## Computed distance to the site's neighbours and density of states near the Fermi level for point defects in crystals that contain germanium

Using CP2K and PBE, we obtained the distance to the site's neighbours and density of states near the Fermi level of 10 point defects in crystals that contain germanium, listed in the table that follows.

```
crystal    crystal structure                      defect  mean distance to neighbours (Å)  DOS within 0.4 eV of the Fermi level (states/eV per atom)
Ge3C                    P2/m                       25% P                           1.8372                                                      0.217
Ti4Co7Ge6              Im-3m  Fe-doped, cell of 34 atoms                           2.3940                                                      0.647
Ge                   diamond   P-doped, cell of 32 atoms                           2.4693                                                      0.126
CaPd2Ge2              I4/mmm                      10% Ga                           2.5450                                                      0.502
SiGe2Sn                 P3m1                    11.1% In                           2.6044                                                      0.124
Ge7C                    P3m1                    3.57% Bi                           2.6889                                                      0.162
MoGe2                   Pnma                    6.25% Sb                           2.9027                                                      0.176
HfGe2                   Cmcm                       5% Bi                           2.9262                                                      0.333
TiNbGe2                 Amm2                      25% Ag                           2.9297                                                      0.678
TiSiGe                    P2                    8.33% Sc                           2.9396                                                      0.402
```

Of all the entries, TiNbGe2 with 25% Ag reaches the highest density of states near the Fermi level (0.678 states/eV per atom), while SiGe2Sn with 11.1% In has the lowest density of states near the Fermi level (0.124 states/eV per atom). Comparing the density of states near the Fermi level with the distance to the site's neighbours, no clear trend emerges across these crystals. The mean density of states near the Fermi level is 0.576 states/eV per atom among the 3 entries that contain titanium and 0.234 states/eV per atom among those that do not.